Calculated density and volume per atom for 8 crystals that contain lead are given in the table. The calculations used PET-OMAD-S as implemented in UPET. The mean atomic mass is not a result of the calculations. It follows directly from the formula.

| crystal | structure | mean atomic mass (u) | density (g/cm³) | volume per atom (Å³) |
|---|---|---|---|---|
| PbTe | P6_3/mmc | 167.4 | 6.711 | 41.419 |
| Ge3PbTe4 | R3m | 116.9 | 6.735 | 28.833 |
| CaTi2Pb2 | P4/nmm | 110.0 | 7.231 | 25.269 |
| GeSnPbC | P-4m2 | 102.6 | 7.458 | 22.852 |
| TaNbPb2S4 | P-3m1 | 102.1 | 7.958 | 21.296 |
| Nb3Pb | Cu3Au type | 121.5 | 10.793 | 18.689 |
| Ta3Pb | Pm-3n | 187.5 | 16.700 | 18.645 |
| ZrAl2PbO6 | P4/mmm | 44.8 | 7.346 | 10.136 |

ZrAl2PbO6 shows the smallest volume per atom (10.136 Å³), and PbTe the largest (41.419 Å³). As a rule, though not without exceptions, a larger volume per atom goes together with a lower density in this table. This does not hold for TaNbPb2S4 and ZrAl2PbO6. Although the volume per atom of TaNbPb2S4 is larger (21.296 Å³ compared with 10.136 Å³), its density is higher (7.958 g/cm³ compared with 7.346 g/cm³). The comparison is explained by the mean atomic masses. Those of TaNbPb2S4 and ZrAl2PbO6 are 102.1 u and 44.8 u, respectively, so the heavier atoms of TaNbPb2S4 give it the higher density even though its volume per atom is larger, density being mass per atom over volume per atom. Nb3Pb and Ta3Pb are practically equal in volume per atom (18.689 Å³, 18.645 Å³) yet differ clearly in density (10.793 g/cm³, 16.700 g/cm³).